# Calculated net spin moment per atom and degree of spin polarisation near the Fermi level of crystals of space group I4/mmm

The table lists the net spin moment per atom and degree of spin polarisation near the Fermi level of 14 crystals of space group I4/mmm, calculated with LDA in Quantum ESPRESSO 7.5. Relaxed structures from PBE served as input for the calculations reported here.

```
crystal,net moment per atom (μB),degree of spin polarisation (%)
Mn2Ni,0.0,0.38
CaMnSb2,0.8,9.40
MnPt4,0.7,25.87
MnNi4,1.0,29.73
FeNi2,1.3,59.54
BaMnSb2,1.0,15.76
MnAu2,1.3,7.56
Co2Pd,1.3,62.97
Al2Co2Pt,0.5,65.27
FeCo2,1.9,52.92
Ni2Pt,0.5,69.00
Co2Ir,1.1,10.74
Al2Co2Cu,0.5,54.67
Co2Cu,1.1,68.35
```

Among the listed crystals, the degree of spin polarisation near the Fermi level of Ni2Pt is highest and that of Mn2Ni is lowest, with 69.00 % and 0.38 % respectively. No clear relation between the degree of spin polarisation near the Fermi level and the net spin moment per atom is seen in this table. The 6 crystals that contain manganese have a mean degree of spin polarisation near the Fermi level of 14.78 %, the remaining ones a mean of 55.43 %.